Calculated values: minimum direct gap and formation energy of crystals of space group R3

The table lists the calculated minimum direct gap and formation energy of 11 crystals of space group R3, obtained with r2SCAN in GPAW. The mean atomic mass is not computed but derived from the chemical formula.

\begin{tabular}{lrrr}
\hline
crystal & mean atomic mass (u) & minimum direct gap (eV) & formation energy (eV/atom) \\
\hline
Ru4SiGe3 & 81.28 & 0.3 & -0.365 \\
SnSbPS6 & 51.53 & 0.8 & -0.154 \\
SnAsPS6 & 46.33 & 0.9 & -0.091 \\
ScIn5N6 & 58.59 & 0.9 & -0.389 \\
Si5Ge2SnC4 & 37.70 & 1.0 & 0.264 \\
SnBiPS6 & 61.22 & 1.1 & -0.210 \\
Al2Hg3S6 & 77.10 & 1.6 & -0.696 \\
K6NbPSe8 & 61.89 & 2.2 & -1.174 \\
Mg3Al2S6 & 29.02 & 3.7 & -1.477 \\
LuScAlInO6 & 45.77 & 4.3 & -3.117 \\
La2LuAlO6 & 57.58 & 4.7 & -3.463 \\
\hline
\end{tabular}

As a tendency, a lower formation energy is found together with a larger minimum direct gap. Si5Ge2SnC4 runs against this tendency: its minimum direct gap is larger than that of Ru4SiGe3 (1.0 eV vs. 0.3 eV), but its formation energy is higher (0.264 eV/atom vs. −0.365 eV/atom). La2LuAlO6 has the largest minimum direct gap in the table (4.7 eV), and Ru4SiGe3 has the smallest minimum direct gap (0.3 eV).